Films that contain niobium: surface energy and mean nearest-neighbour distance

The table below lists the surface energy and mean nearest-neighbour distance of 7 films that contain niobium, calculated with PET-OMat-S in UPET 0.3.1.

```
crystal        crystal structure    film  surface energy (J/m²)  mean nearest-neighbour distance (Å)
NbVC(11-20)                 P3m1   7.5 Å                  2.914                               2.0337
Ta2Nb3N5(100)                 C2  15.5 Å                  2.710                               2.1861
TaNbN2(100)                 Imm2   8.8 Å                  2.686                               2.1577
TaNbP2(100)                 Imm2   8.3 Å                  2.605                               2.4842
Nb2AsP(010)                   Cm   8.5 Å                  2.351                               2.5073
TiNbGe4(110)                F222   4.3 Å                  1.266                               2.6213
NbAs2(110)                I4/mmm   9.6 Å                  0.716                               2.6598
```

There is a general tendency for the surface energy to fall as the mean nearest-neighbour distance rises, though not in every case. This does not hold for Ta2Nb3N5(100) and TaNbN2(100). Although Ta2Nb3N5(100) has a larger mean nearest-neighbour distance, 2.1861 Å against 2.1577 Å, its surface energy of 2.710 J/m² is higher than the 2.686 J/m² of TaNbN2(100). The mean nearest-neighbour distance ranges from 2.0337 Å for NbVC(11-20) to 2.6598 Å for NbAs2(110).